**The maximum zone-centre phonon frequency without LO shift, band gap, minimum optical phonon frequency and mean nearest-neighbour distance of crystals that contain oxygen**

Calculations with r2SCAN, carried out in VASP 6.6.1, provide the maximum zone-centre phonon frequency without LO shift, band gap, minimum optical phonon frequency and mean nearest-neighbour distance of the 6 crystals that contain oxygen listed in the table below.

```
crystal	max. phonon at Γ, no LO shift (cm⁻¹)	band gap (eV)	min. optical phonon at Γ (cm⁻¹)	mean nearest-neighbour distance (Å)
Ca2TiSnO6 (Pmm2)	804	3.21	68	2.026
Hf3WO8 (Immm)	795	0.00	49	2.041
Ba2TiNbO6 (Fm-3m)	709	0.00	127	2.196
SrWO3 (cubic perovskite)	663	0.00	103	2.161
BaSr2O3 (P-3m1)	432	3.17	68	2.628
ZrSO (half-Heusler)	376	1.52	50	2.493
```

For the crystals considered here, the minimum optical phonon frequency and the band gap vary largely independently of each other.